### A survey of single layers that contain carbon by calculated band gap and ionisation energy

In what follows, 6 single layers that contain carbon are compared by their band gap and ionisation energy, all calculated with SCAN in VASP. Structural relaxation preceded these calculations and was done with PBEsol.

| crystal | band gap (eV) | ionisation energy (eV) |
|---|---|---|
| GeC | 2.25 | 5.032 |
| Ge3SnC4 | 2.24 | 4.929 |
| GeSnC2 | 1.83 | 4.844 |
| SiGe10P12C | 1.54 | 5.932 |
| GeSn3C4 | 1.47 | 4.773 |
| SnC | 1.25 | 4.711 |

Of the crystals listed, GeC has the largest band gap, 2.25 eV, and SnC the smallest, 1.25 eV. Broadly, the band gap and the ionisation energy move in the same direction: the larger the one, the higher the other, with some exceptions. Against this tendency, Ge3SnC4 has a larger band gap than SiGe10P12C (2.24 eV against 1.54 eV) but a lower ionisation energy (4.929 eV against 5.932 eV).